The following table gives calculated Poisson's ratio and electronic permittivity for 10 crystals that contain tin. The calculations used PBEsol as implemented in VASP 6.6.1.

```json
[
  {"crystal": "ZnGeSn2O6", "structure": "R3", "Poisson's ratio": 0.36, "electronic relative permittivity": 6.2},
  {"crystal": "CsKSnF6", "structure": "P3m1", "Poisson's ratio": 0.34, "electronic relative permittivity": 2.2},
  {"crystal": "TiPtSn", "structure": "half-Heusler", "Poisson's ratio": 0.32, "electronic relative permittivity": 19.9},
  {"crystal": "Si4GeSnN8", "structure": "Pm", "Poisson's ratio": 0.32, "electronic relative permittivity": 4.7},
  {"crystal": "MgCdGeSnO6", "structure": "R3", "Poisson's ratio": 0.29, "electronic relative permittivity": 4.6},
  {"crystal": "NaSn2BiO6", "structure": "R3", "Poisson's ratio": 0.28, "electronic relative permittivity": 5.1},
  {"crystal": "BaHf2SnO6", "structure": "P4/mmm", "Poisson's ratio": 0.28, "electronic relative permittivity": 5.8},
  {"crystal": "TiSi2SnO8", "structure": "Pmmm", "Poisson's ratio": 0.27, "electronic relative permittivity": 4.8},
  {"crystal": "SiGe2SnO8", "structure": "Cmmm", "Poisson's ratio": 0.26, "electronic relative permittivity": 4.2},
  {"crystal": "BaSn2PbO6", "structure": "P4/mmm", "Poisson's ratio": 0.26, "electronic relative permittivity": 5.4}
]
```

The table shows no clear relation between the Poisson's ratio and the electronic permittivity. Of the entries, 7 contain oxygen. Their Poisson's ratio averages 0.29, against 0.33 for the others.